Using r2SCAN in VASP, we calculated the lattice parameter a and density of 17 crystals with the rock-salt structure, and the results are collected in the table below. Unlike the other columns, the mean atomic mass was not calculated but simply read off the chemical formula.

```
crystal  a (Å)  density (g/cm³)  mean atomic mass (u)
LaTe      6.49             6.47                133.25
NdTe      6.44             6.76                135.92
LaSe      6.10             6.37                108.94
GaTl      5.88             8.94                137.05
CdSe      5.69             6.89                 95.69
WSe       5.65             9.67                131.41
TbS       5.57             7.36                 95.50
ScCu      5.35             4.70                 54.25
MoGe      5.12             8.36                 84.29
NbCu      5.09             7.88                 78.23
GeF       5.08             4.64                 45.81
AlRu      4.94             7.06                 64.03
MnSi      4.93             4.59                 41.51
LiBe      4.72             1.00                  7.98
ZrC       4.71             6.55                 51.62
LiOs      4.58            13.65                 98.58
TiB       4.53             4.18                 29.34
```

No crystal in the table has a lattice parameter a above that of LaTe, which comes to 6.49 Å, and none falls below that of TiB, at 4.53 Å. Where the lattice parameter a is larger, the mean atomic mass is usually higher as well. The trend is not without exceptions. The lattice parameter a of ScCu is larger than that of LiOs, 5.35 Å compared with 4.58 Å, but the mean atomic mass of ScCu is lower: 54.25 u against 98.58 u.